Calculated mean nearest-neighbour distance and surface energy of films with (110) faces

This table gives the mean nearest-neighbour distance and surface energy of 7 films with (110) faces. All values were calculated with SevenNet-0 using SevenNet.

```
crystal        crystal structure   film  mean nearest-neighbour distance (Å)  surface energy (J/m²)
BN(110)              zinc blende  7.7 Å                                 1.51                   2.58
TiAlCoRu(110)              F-43m  4.2 Å                                 2.40                   1.84
GaP(110)             zinc blende  9.7 Å                                 2.35                   0.69
ZnSiP2(110)                I-42d  9.5 Å                                 2.26                   0.64
YHg(110)               CsCl type  7.8 Å                                 3.18                   0.62
Mg2Pb(110)          antifluorite  4.9 Å                                 3.08                   0.43
PbSe(110)              rock salt  8.8 Å                                 2.88                   0.23
```

The surface energy ranges from 0.23 J/m² for PbSe(110) to 2.58 J/m² for BN(110). There is a general tendency for the mean nearest-neighbour distance to be smaller when the surface energy is higher. The tendency does not hold for TiAlCoRu(110) and ZnSiP2(110). The surface energy of TiAlCoRu(110) is higher (1.84 J/m², against 0.64 J/m² for ZnSiP2(110)). Its mean nearest-neighbour distance is larger (2.40 Å, against 2.26 Å).